We used VASP with PBEsol to calculate the gap between filled and empty levels and maximum shift of a host atom of 12 point defects in crystals that contain silicon. The table shows what came out.

| crystal | crystal structure | defect | gap between filled and empty levels (eV) | max. shift of a host atom (Å) |
|---|---|---|---|---|
| Co4Si3Ge | R3 | Ge-on-Co antisite (next to 6 Co, 1 Ge and 6 Si), cell of 32 atoms | 0.00 | 0.219 |
| Si8GeSn3 | P31m | Si vacancy (next to 1 Ge and 3 Sn), cell of 35 atoms | 0.00 | 0.412 |
| Hf2Si3C5 | P3m1 | Hf vacancy (site 1 of 2), cell of 29 atoms | 0.00 | 0.210 |
| Si3Sn | P-4m2 | Si vacancy (next to 4 Si), cell of 31 atoms | 0.00 | 0.514 |
| Si7SnC8 | Cm | Si vacancy (site 2 of 7), cell of 31 atoms | 0.06 | 0.770 |
| Si3N4 | I-43d | N interstitial, cell of 29 atoms | 0.11 | 0.915 |
| SiGeN2O | P2_1 | Si vacancy, cell of 29 atoms | 0.14 | 0.361 |
| SiC | R3m | Si vacancy (site 5 of 5), cell of 39 atoms | 0.43 | 0.323 |
| Si13Ge | Cm | Ge-on-Si antisite (site 4 of 13), cell of 42 atoms | 0.48 | 0.036 |
| Si2GeO6 | C2 | H interstitial, cell of 37 atoms | 0.54 | 0.552 |
| SiSn3O8 | Cmmm | O interstitial, cell of 25 atoms | 1.44 | 0.896 |
| ScInSi2O7 | C2 | O interstitial, cell of 34 atoms | 3.30 | 0.394 |

The gap between filled and empty levels and the maximum shift of a host atom do not seem to be connected in any clear way here. We split the table into the 4 crystals that contain oxygen and the others. The mean gap between filled and empty levels is 1.35 eV for the first group and 0.14 eV for the second.